Computed values for crystals of three elements: volume per atom, maximum atomic spin moment and band gap on the k-point mesh

The table lists the volume per atom, maximum atomic spin moment and band gap on the k-point mesh of 17 crystals of three elements. The values were calculated with PBE+U in VASP. Zero stands for any gap under 0.1 eV. The mean atomic mass depends only on the formula. The calculations do not affect it.

```
crystal	structure	mean atomic mass (u)	volume per atom (Å³)	max. spin moment of an atom (μB)	gap on the k-point mesh (eV)
GdLuO3	Pnma	76.0	13.9	6.8	4.49
BaVF7	P2_1/m	35.7	14.4	0.0	2.47
Rb2VF7	Pmmn	35.5	18.4	0.0	2.46
CsNi4F13	I-4	34.1	16.8	2.2	1.96
LiMn2F7	C2/c	25.0	12.2	3.9	1.65
Sr2Fe2F9	P2_1	35.2	14.7	4.4	1.62
Ga2NiO4	Imma	37.4	10.5	1.8	1.54
NiTeO4	P2_1/c	41.7	11.4	1.8	1.01
TlFe5O8	C2/m	43.7	12.1	4.3	0.82
MnGa2O5	Cmcm	34.3	11.2	3.1	0.77
Ni5AgF12	Cmmm	35.0	12.1	1.8	0.00
Gd3Tl10Fe	Pmmm	183.7	27.9	7.1	0.00
Li3Gd2Os	P6_3/mmc	87.6	19.9	7.0	0.00
GdAlAg	P2_1/m	97.4	22.2	7.0	0.00
Eu3Y2Bi3	P6_3/mcm	157.6	33.5	6.8	0.00
Mn2ReO6	P4_2/mnm	43.6	11.3	4.2	0.00
Eu2Zn3Hg6	R-3c	154.9	24.3	6.8	0.00
```

Crystals with a larger maximum atomic spin moment mostly have a higher mean atomic mass as well. The tendency does not hold for LiMn2F7 and BaVF7. The maximum atomic spin moment of LiMn2F7 is larger: 3.9 μB against 0.0 μB. But its mean atomic mass is lower: 25.0 u against 35.7 u. Averaged over the 4 crystals that contain gadolinium, the maximum atomic spin moment is 7.0 μB. Averaged over the others, it is 3.2 μB.